Films with (010) faces that contain tungsten: mean nearest-neighbour distance and surface energy

Below are mean nearest-neighbour distance and surface energy of 19 films with (010) faces that contain tungsten, calculated with SevenNet-0 using SevenNet.

| crystal | crystal structure | film | mean nearest-neighbour distance (Å) | surface energy (J/m²) |
|---|---|---|---|---|
| ZrWSi2(010) | Pmc2_1 | 5.0 Å | 2.561 | 2.00 |
| TaW(010) | Cmmm | 6.9 Å | 2.716 | 3.06 |
| TaWSi4(010) | Cmmm | 4.0 Å | 2.584 | 1.41 |
| NbW(010) | Cmmm | 11.4 Å | 2.729 | 2.69 |
| WP2(010) | Cmc2_1 | 11.1 Å | 2.276 | 0.69 |
| TaW6(010) | Fmmm | 4.5 Å | 2.519 | 2.88 |
| WMoSi4(010) | Cmmm | 11.8 Å | 2.571 | 1.17 |
| TiTaW2(010) | Cmm2 | 4.5 Å | 2.604 | 2.47 |
| W2MoSi5Ge(010) | Cm | 4.5 Å | 2.514 | 1.21 |
| WMo3(010) | Cmmm | 8.9 Å | 2.607 | 2.70 |
| VW3Si8(010) | Immm | 11.8 Å | 2.564 | 1.13 |
| W2Si3Ge(010) | Cmmm | 11.9 Å | 2.597 | 0.79 |
| NbWSi4(010) | Cmmm | 8.0 Å | 2.591 | 1.28 |
| VW(010) | Cmmm | 4.4 Å | 2.462 | 3.42 |
| TaNbW2Mo2(010) | Amm2 | 9.0 Å | 2.707 | 2.48 |
| TaWMo2(010) | Cmm2 | 9.1 Å | 2.696 | 2.48 |
| TiTa4WC6(010) | C2/m | 9.4 Å | 2.141 | 2.79 |
| Ta2WMo(010) | Immm | 4.6 Å | 2.659 | 2.65 |
| WMo(010) | Cmmm | 4.4 Å | 2.541 | 2.75 |

I see no consistent link between the surface energy and the mean nearest-neighbour distance in these data. For the 7 entries that contain silicon, the surface energy averages 1.28 J/m². The remaining ones average 2.59 J/m². VW(010) tops the table in surface energy with 3.42 J/m², while WP2(010) sits at the bottom with 0.69 J/m².